## Calculated density of states near the Fermi level and work function of films with (110) faces

The table lists the density of states near the Fermi level and work function of 6 films with (110) faces, as calculated with HISS in the unnamed plane-wave code. The calculations were performed on structures relaxed in advance with PBEsol.

| crystal | crystal structure | film | DOS within 0.2 eV of the Fermi level (states/eV per atom) | work function (eV) |
|---|---|---|---|---|
| Mn2GaCo(110) | F-43m | 4.0 Å | 0.3 | 3.86 |
| VRu(110) | – | 13 Å, Ru at the surface | 0.8 | 4.76 |
| FeSi(110) | – | 14 Å, Fe at the surface | 0.2 | 4.80 |
| V3PtRu2(110) | – | 13 Å, Pt at the surface | 0.5 | 4.84 |
| Fe5Os2Si7(110) | – | 14 Å, Os at the surface | 0.2 | 4.97 |
| Fe5Ru2Si7(110) | – | 14 Å, Ru at the surface | 0.1 | 5.05 |

The work function ranges from 3.86 eV for Mn2GaCo(110) to 5.05 eV for Fe5Ru2Si7(110). Crystals with a larger work function mostly have a lower density of states near the Fermi level. An exception is seen for VRu(110) and Mn2GaCo(110): VRu(110) has the larger work function of the two (4.76 eV against 3.86 eV), yet its density of states near the Fermi level is higher (0.8 states/eV per atom against 0.3 states/eV per atom).